**Calculated birefringence, effective electron mass and static permittivity for crystals that contain lithium**

We consider 7 crystals that contain lithium. Their birefringence, effective electron mass and static permittivity were computed in Quantum ESPRESSO at the PBE level and are listed below.

| crystal | structure | birefringence, extraordinary less ordinary index | electron mass (mₑ) | static relative permittivity |
|---|---|---|---|---|
| NaLi3I4 | Pm-3m | 0.000 | 0.29 | 55.2 |
| LiI | NiAs type | -0.005 | 0.30 | 15.2 |
| Li2Te | antifluorite | 0.000 | 0.36 | 8.7 |
| Li4SeS | R-3m | -0.005 | 0.39 | 8.1 |
| Li2SnF6 | P-31m | 0.005 | 0.81 | 7.8 |
| LiGeBO4 | I-4 | 0.016 | 0.60 | 6.8 |
| Na3LiI4 | P-43m | 0.000 | 0.36 | 4.6 |

On the whole, the static permittivity is lower where the effective electron mass is larger. This is a tendency, not a law. Li2SnF6 is an exception. Its effective electron mass is larger than that of Na3LiI4 (0.81 mₑ against 0.36 mₑ). Yet its static permittivity, 7.8, is higher than that of Na3LiI4, 4.6. Of all entries, Li2SnF6 has the largest effective electron mass (0.81 mₑ). At the other end stands NaLi3I4, with 0.29 mₑ. Consider the 3 crystals that contain iodine. Their mean effective electron mass is 0.32 mₑ. The remaining crystals average 0.54 mₑ.